### Calculated densities of crystals of space group C2/m that contain copper

The following table gives the densities of 13 crystals of space group C2/m that contain copper, as calculated with PET-MAD-S 1.6 in UPET. The mean atomic mass given in the table was not a result of the calculations but followed directly from the chemical formula.

| crystal | mean atomic mass (u) | density (g/cm³) |
|---|---|---|
| CuAu2Pt3 | 173.79 | 18.7 |
| CuAu2Sn3 | 135.60 | 10.5 |
| NiCuPd2Sn4 | 101.24 | 8.9 |
| In2Cu | 97.73 | 7.9 |
| AlCuIr | 94.25 | 11.8 |
| Cu5Pd | 70.69 | 9.6 |
| ZnCu2 | 64.16 | 8.8 |
| NiCu4 | 62.58 | 9.3 |
| Sr4CoCuN4 | 52.90 | 4.8 |
| CdCu2SnO4 | 52.78 | 6.3 |
| InCuF4 | 42.39 | 5.0 |
| AlInCu2O4 | 41.61 | 5.9 |
| GaCo2CuO4 | 39.39 | 6.5 |

Among these crystals, Sr4CoCuN4 had the lowest density (4.8 g/cm³) and CuAu2Pt3 the highest (18.7 g/cm³). Crystals with a higher density generally also had a higher mean atomic mass. An exception to this tendency was GaCo2CuO4: its density was higher than that of Sr4CoCuN4 (6.5 g/cm³ against 4.8 g/cm³), yet its mean atomic mass was lower (39.39 u against 52.90 u). The lower density of Sr4CoCuN4 despite its heavier atoms followed from their larger volume per atom: 18.418 Å³ for Sr4CoCuN4 and 10.035 Å³ for GaCo2CuO4. A mean density of 6.2 g/cm³ was found for the 3 crystals that contain oxygen, and one of 9.5 g/cm³ for the rest. The calculations gave no indication of whether every crystal considered could be synthesized. Some were known only as hypothetical structures.